**Selected point defects in crystals that contain zirconium and their calculated density of states near the Fermi level and defect formation energy**

Calculations with PBEsol in Quantum ESPRESSO provided the density of states near the Fermi level and defect formation energy of the 10 point defects in crystals that contain zirconium collected in the following table.

\begin{tabular}{lrrrr}
\hline
crystal & crystal structure & defect & DOS within 0.4 eV of the Fermi level (states/eV per atom) & defect formation energy (eV) \\
\hline
ZrV & CsCl type & Zr vacancy, cell of 31 atoms & 1.24 & 3.3 \\
Zr2CO & R-3m & Zr vacancy, cell of 27 atoms & 0.27 & 3.4 \\
ZrSi & Cmcm & Si vacancy, cell of 23 atoms & 0.48 & 3.1 \\
ZrHfCN & P4/mmm & C vacancy, cell of 31 atoms & 0.25 & 1.5 \\
Zr2SeC & R-3m & C vacancy, cell of 27 atoms & 0.46 & 3.2 \\
Zr2HfN3 & Cmcm & Zr-on-Hf antisite, cell of 24 atoms & 0.31 & -0.1 \\
Zr2HfTiN4 & R3m & Zr-on-Ti antisite, cell of 32 atoms & 0.33 & 0.0 \\
Zr3NbC4 & R-3m & C vacancy (next to 3 Nb and 3 Zr), cell of 31 atoms & 0.26 & 1.0 \\
ZrHfMo2Si2 & Pmc2\_1 & Hf-on-Zr antisite, cell of 24 atoms & 0.46 & 0.1 \\
ZrHf2W3N6 & P-6 & Hf vacancy (site 2 of 2), cell of 35 atoms & 0.25 & 4.7 \\
\hline
\end{tabular}

In the present set, the density of states near the Fermi level offers no clear indication of the defect formation energy. Energies are given for neutral defects, with the pure elements serving as the reference for atoms added or removed.